**Results on Fermi velocity and volume per atom for crystals of three elements**

Calculations with LDA in SIESTA have now been completed for 14 crystals of three elements, and the table presents the resulting Fermi velocity and volume per atom.

| crystal | structure | mean Fermi velocity (×10⁵ m/s) | volume per atom (Å³) |
|---|---|---|---|
| Cr2TeSe | P4mm | 2.2 | 19.153 |
| AlCo2Mo | Cmmm | 2.8 | 11.841 |
| NbPCl | R3m | 2.8 | 19.922 |
| TiAlRh2 | P4/mmm | 3.1 | 13.581 |
| CuSnO2 | I4mm | 3.3 | 15.126 |
| TaNbC | P3m1 | 3.4 | 13.470 |
| CoWSi2 | P4/mmm | 4.5 | 12.130 |
| MgZnNi2 | Heusler | 4.7 | 11.762 |
| NiPtS2 | R3m | 5.1 | 15.159 |
| InAgO | P4/mmm | 5.3 | 16.377 |
| MnPtSb | half-Heusler | 8.1 | 19.040 |
| InTlPt | half-Heusler | 9.3 | 22.145 |
| LiAl2Ni | Heusler | 9.4 | 12.064 |
| AlBC | P-6m2 | 10.0 | 9.330 |

- The values of volume per atom are bounded by those of InTlPt and AlBC, at 22.145 Å³ and 9.330 Å³ respectively.
- For these crystals, volume per atom and Fermi velocity appear to vary independently of each other.
- For the 4 entries that contain aluminium, the mean volume per atom amounts to 11.704 Å³, as against 16.428 Å³ for the remainder.